The table lists electron affinity, minimum direct gap and ionisation energy for 9 films with (100) faces, calculated with HSE03 in VASP. Before these calculations, the structures were relaxed with PBEsol.

| crystal | crystal structure | film | electron affinity (eV) | minimum direct gap (eV) | ionisation energy (eV) |
|---|---|---|---|---|---|
| HfTiO4(100) | I-4m2 | 5.8 Å | 3.7 | 4.095 | 7.5 |
| ZrTiO4(100) | I-4m2 | 5.8 Å | 3.6 | 4.138 | 7.5 |
| Ga3As2P(100) | Imm2 | 3.9 Å | 3.5 | 2.328 | 5.6 |
| In3As2N(100) | Imm2 | 8.0 Å | 4.1 | 1.261 | 5.4 |
| GaIn2As3(100) | I-4m2 | 4.2 Å | 3.7 | 1.680 | 5.3 |
| Al2GaSb2As(100) | Imm2 | 6.4 Å | 4.8 | 0.860 | 5.3 |
| SiGe3(100) | P-4m2 | 5.9 Å, H-capped | 3.0 | 1.976 | 5.0 |
| PbTe(100) | NiAs type | 8.9 Å | 3.8 | 1.308 | 4.7 |
| KC(100) | Immm | 4.7 Å | 0.9 | 3.466 | 4.3 |

There is a tendency for the electron affinity to be smaller in crystals whose minimum direct gap is larger. An exception appears with HfTiO4(100) (minimum direct gap 4.095 eV, electron affinity 3.7 eV) and SiGe3(100) (minimum direct gap 1.976 eV, electron affinity 3.0 eV): the crystal with the larger minimum direct gap, HfTiO4(100), has the larger electron affinity. Of the crystals in the table, 4 contain arsenic. Their mean minimum direct gap is 1.532 eV, and that of the others is 2.997 eV.